Below are volume per atom, formation energy and density of 17 crystals of space group P3m1 that contain nitrogen. The values come from PET-OMat-S+D3(BJ) calculations run in UPET. The mean atomic mass column comes from the chemical formula, not from the calculations.

| crystal | volume per atom (Å³) | formation energy (eV/atom) | mean atomic mass (u) | density (g/cm³) |
|---|---|---|---|---|
| YScAlN3 | 11.238 | -1.6739 | 34 | 5.00 |
| Y3Sc2InN6 | 13.021 | -1.6203 | 46 | 5.90 |
| ScAl3N4 | 11.332 | -1.5431 | 23 | 3.33 |
| YAl3N4 | 12.094 | -1.3964 | 28 | 3.88 |
| YScGaN3 | 11.681 | -1.3405 | 41 | 5.82 |
| GaAl3N4 | 10.678 | -1.3167 | 26 | 4.02 |
| YScInN3 | 12.739 | -1.2854 | 48 | 6.32 |
| ScAl2InN4 | 12.648 | -1.1345 | 34 | 4.43 |
| Al3InN4 | 11.640 | -1.0876 | 31 | 4.49 |
| Ga3AlN4 | 11.231 | -0.8472 | 37 | 5.40 |
| ScGaInN3 | 11.164 | -0.6859 | 45 | 6.73 |
| SiGeN2 | 12.963 | -0.5904 | 32 | 4.12 |
| Al3As2N | 18.183 | -0.4082 | 41 | 3.73 |
| Ga2InN3 | 12.890 | -0.3591 | 49 | 6.36 |
| ZnPbNCl | 22.448 | -0.2937 | 81 | 5.96 |
| GaIn2N3 | 14.337 | -0.1719 | 57 | 6.59 |
| ZnHgNCl | 21.005 | 0.0568 | 79 | 6.23 |

Of all entries, ZnPbNCl shows the largest volume per atom (22.448 Å³) and GaAl3N4 the smallest (10.678 Å³). As a rule, the volume per atom is larger in crystals whose mean atomic mass is higher. The tendency does not hold for ScGaInN3 and YAl3N4. Despite a higher mean atomic mass (45 u against 28 u), ScGaInN3 has a smaller volume per atom, 11.164 Å³ against 12.094 Å³. Down the group, volume per atom rises at each step: YScAlN3 11.238 Å³, YScGaN3 11.681 Å³, YScInN3 12.739 Å³.